This table gives calculated values, not measured ones: the volume per atom and formation energy of 17 crystals that contain erbium, obtained with PBE in VASP 6.6.1. The mean atomic mass in the table follows from the formula and is not a calculated result.

| crystal | structure | volume per atom (Å³) | formation energy (eV/atom) | mean atomic mass (u) |
|---|---|---|---|---|
| Er3Zn10Co | Immm | 17.3 | -0.30 | 87 |
| ErMnSi | Pnma | 18.0 | -0.55 | 83 |
| ErNi3P2 | P6/mmm | 13.5 | -0.75 | 68 |
| Er5Ni2Bi | I4/mcm | 24.3 | -0.47 | 145 |
| Ho7ErCd3Fe | P6_3mc | 26.5 | -0.18 | 143 |
| Er3Mn4Si4 | Immm | 16.6 | -0.52 | 76 |
| Er4InNi | F-43m | 25.2 | -0.38 | 140 |
| ErFe2Co6As5 | Pmmn | 13.8 | -0.33 | 72 |
| Er2Fe2Sn | P4/mbm | 20.2 | -0.24 | 113 |
| Er2Mg9Mn4Pb8 | Cm | 24.9 | 0.13 | 106 |
| ErCrSb3 | Pbcm | 23.7 | -0.39 | 117 |
| PrErCo6 | R3m | 14.8 | -0.09 | 83 |
| ErFe10Ge2 | P4/nmm | 13.1 | -0.14 | 67 |
| Er3MnCo5 | R-3 | 16.2 | -0.04 | 95 |
| ErAl8Ni4 | I4/mmm | 14.4 | -0.59 | 48 |
| Er14CrSn2As12 | R3 | 23.4 | -1.00 | 122 |
| Er4Ni5Ge6 | Cmc2_1 | 17.8 | -0.60 | 93 |

The formation energy does not follow the mean atomic mass in any clear way here. Er14CrSn2As12 marks the lower end of the formation energy values with -1.00 eV/atom, and Er2Mg9Mn4Pb8 the upper end with 0.13 eV/atom. Volumes from PBE tend to come out slightly above measured values, which makes the densities slightly too low.